For 12 crystals of space group P6_3/mmc, I calculated density and volume per atom with PBEsol in the unnamed code, and the table collects them. Keep in mind that the mean atomic mass is simply worked out from the formula.

```
crystal,density (g/cm³),volume per atom (Å³),mean atomic mass (u)
Ge2Sn,6.9,21.06,88.0
MoSe2,6.9,20.24,84.6
Ti,4.3,18.68,47.9
Ag,10.7,16.67,107.9
H,0.1,16.09,1.0
ZrV2,6.7,15.91,64.4
Nb2AlC,6.5,14.34,56.2
TiB,3.5,14.01,29.3
NiAgO2,7.4,11.10,49.6
AlCr2C,5.5,10.78,35.7
Cr2GaC,7.2,10.75,46.4
CoAgO2,7.7,10.73,49.7
```

Of all entries, Ag shows the highest density, 10.7 g/cm³, and H the lowest, 0.1 g/cm³. In general, a higher density comes with a higher mean atomic mass in this table. An exception shows up with Cr2GaC, whose density of 7.2 g/cm³ is higher than that of Nb2AlC (6.5 g/cm³). Its mean atomic mass, 46.4 u, is nonetheless lower than the 56.2 u of Nb2AlC. Although its atoms are heavier, Nb2AlC is less dense than Cr2GaC, because they take up more room: 14.34 Å³ per atom against 10.75 Å³. Density is mean atomic mass over volume per atom, so the extra space outweighs the extra mass. Splitting the table, the 3 crystals that contain silver average 8.6 g/cm³ in density, and the others 5.3 g/cm³.